Crystals of space group Immm: band gap, mean nearest-neighbour distance and density

The band gap, mean nearest-neighbour distance and density below were calculated for 6 crystals of space group Immm with MS2, using VASP 6.6.1. Unlike the other columns, the mean atomic mass is taken from the formula.

| crystal | band gap (eV) | mean atomic mass (u) | mean nearest-neighbour distance (Å) | density (g/cm³) |
|---|---|---|---|---|
| SiGe3O8 | 2.499 | 31.16 | 1.833 | 5.69 |
| TiGe3O8 | 2.094 | 32.81 | 1.905 | 5.55 |
| Cr3B4 | 0.000 | 28.46 | 1.913 | 6.05 |
| Ge3SnO8 | 1.438 | 38.72 | 1.914 | 6.30 |
| Sc2AlN3 | 0.816 | 26.49 | 2.131 | 4.20 |
| Co3Ni2Si10 | 0.000 | 38.34 | 2.284 | 5.05 |

On the whole, the band gap is smaller where the mean nearest-neighbour distance is larger. Not all crystals follow this. Sc2AlN3 has a larger mean nearest-neighbour distance than Cr3B4 (2.131 Å against 1.913 Å) but a larger band gap (0.816 eV against 0.000 eV). The mean nearest-neighbour distance ranges from 1.833 Å for SiGe3O8 to 2.284 Å for Co3Ni2Si10. Compare TiGe3O8 and Cr3B4: nearly equal mean nearest-neighbour distance (1.905 Å, 1.913 Å), clearly different band gap (2.094 eV, 0.000 eV).